## A table of crystals that contain ruthenium with their maximum atomic spin moment and formation energy

For this exercise, the maximum atomic spin moment and formation energy of 15 crystals that contain ruthenium were calculated with PBEsol, using VASP 6.6.1, and collected in the table below. The column for mean atomic mass did not come from the calculations. It was worked out from the formula.

| crystal | structure | max. spin moment of an atom (μB) | mean atomic mass (u) | formation energy (eV/atom) |
|---|---|---|---|---|
| TiV2RuO6 | R3 | 1.661 | 34.7 | -2.197 |
| Rb3RuF6 | I4/mmm | 0.831 | 47.1 | -2.270 |
| CrRu3Si4 | R3 | 1.184 | 58.4 | -0.614 |
| La2InRuO6 | I4/m | 0.745 | 59.0 | -2.321 |
| Ba2LaRuO6 | C2/m | 1.948 | 61.1 | -2.502 |
| Fe7Ru | Im-3m | 2.320 | 61.5 | 0.073 |
| Mn3Ru3AsP2 | P-6 | 3.377 | 67.2 | -0.407 |
| Cr3RuAs4 | P2/m | 2.602 | 69.6 | -0.141 |
| Al5Ag2IrRu | Pmm2 | 0.616 | 71.5 | 0.129 |
| Co4PtRu2Si2Ge2 | P3m1 | 1.038 | 75.9 | -0.277 |
| Co2NiRhRu | Cm | 1.165 | 76.1 | 0.095 |
| CeRuSi | P4/nmm | 0.317 | 89.8 | -0.731 |
| Mn2PtRuAs2 | Pmn2_1 | 3.284 | 92.6 | -0.161 |
| FeRu7 | Fm-3m | 1.574 | 95.4 | 0.135 |
| AgRu3 | Cu3Au type | 0.480 | 102.8 | 0.618 |

Reading down the column, we found the highest formation energy for AgRu3 (0.618 eV/atom) and the lowest formation energy for Ba2LaRuO6 (-2.502 eV/atom). As a rule, though not without exceptions, the crystals with the higher mean atomic mass were also those with the higher formation energy. This did not hold for CeRuSi and Fe7Ru. Although the mean atomic mass was higher for CeRuSi (89.8 u) than for Fe7Ru (61.5 u), the formation energy of CeRuSi (-0.731 eV/atom) was lower than that of Fe7Ru (0.073 eV/atom). We split the table into the 3 crystals that contain oxygen and the others. The mean formation energy was -2.340 eV/atom for the first group and -0.296 eV/atom for the second.